# Crystals of space group R3m and their calculated estimated Vickers hardness and longitudinal speed of sound

For 8 crystals of space group R3m, the following table gives the estimated Vickers hardness and longitudinal speed of sound as calculated with MACE-MPA-0 in MACE 0.3.16.

```
crystal       estimated Vickers hardness (GPa)  longitudinal speed of sound (km/s)
AlIn3SbAs3                                 3.3                               4.014
Al3In2Sb2As3                               3.4                               4.253
Al4InSb5                                   3.4                               4.223
Si4Ge7Sn3                                  4.2                               4.639
Ga4InSbP4                                  5.0                               4.957
Ga7As3P4                                   6.0                               5.334
Al5As2P3                                   6.1                               7.093
Al4Ga3As3P4                                6.1                               6.204
```

The longitudinal speed of sound ranges from 4.014 km/s for AlIn3SbAs3 to 7.093 km/s for Al5As2P3. In most cases, a crystal with a higher longitudinal speed of sound also has a higher estimated Vickers hardness. The 4 crystals that contain phosphorus have a mean longitudinal speed of sound of 5.897 km/s, the others a mean of 4.282 km/s.